Results for crystals of space group Pca2_1: formation energy and lattice parameter a

This table collects calculated formation energy and lattice parameter a for 8 crystals of space group Pca2_1, obtained with r2SCAN in VASP. Mean atomic masses are taken from the formulas, while all other values are calculated.

```json
[
  {"crystal": "BeSiN2", "formation energy (eV/atom)": -1.3292, "a (Å)": 4.983, "mean atomic mass (u)": 16},
  {"crystal": "ZrO2", "formation energy (eV/atom)": -3.7870, "a (Å)": 5.288, "mean atomic mass (u)": 41},
  {"crystal": "PdPtS4", "formation energy (eV/atom)": -0.1915, "a (Å)": 5.921, "mean atomic mass (u)": 72},
  {"crystal": "WMoC", "formation energy (eV/atom)": -0.1066, "a (Å)": 6.073, "mean atomic mass (u)": 97},
  {"crystal": "PdPtSe4", "formation energy (eV/atom)": -0.2376, "a (Å)": 6.244, "mean atomic mass (u)": 103},
  {"crystal": "TiSe2", "formation energy (eV/atom)": -1.0704, "a (Å)": 6.401, "mean atomic mass (u)": 69},
  {"crystal": "PdPtTe4", "formation energy (eV/atom)": -0.2901, "a (Å)": 6.673, "mean atomic mass (u)": 135},
  {"crystal": "ZrSe2", "formation energy (eV/atom)": -1.4341, "a (Å)": 6.732, "mean atomic mass (u)": 83}
]
```

Of all entries, ZrSe2 has the largest lattice parameter a, 6.732 Å, and BeSiN2 the smallest, 4.983 Å. As a tendency, the lattice parameter a grows with the mean atomic mass across these crystals.

Compare WMoC and TiSe2: the mean atomic mass is 97 u for WMoC and 69 u for TiSe2, yet the lattice parameter a of WMoC, 6.073 Å, is smaller than that of TiSe2, 6.401 Å. The tendency also fails for PdPtSe4 relative to ZrSe2: despite a higher mean atomic mass (103 u against 83 u), PdPtSe4 shows a smaller lattice parameter a, namely 6.244 Å against 6.732 Å. The series PdPtS4 5.921 Å, PdPtSe4 6.244 Å, PdPtTe4 6.673 Å changes only one element, down its group, and the lattice parameter a increases each time.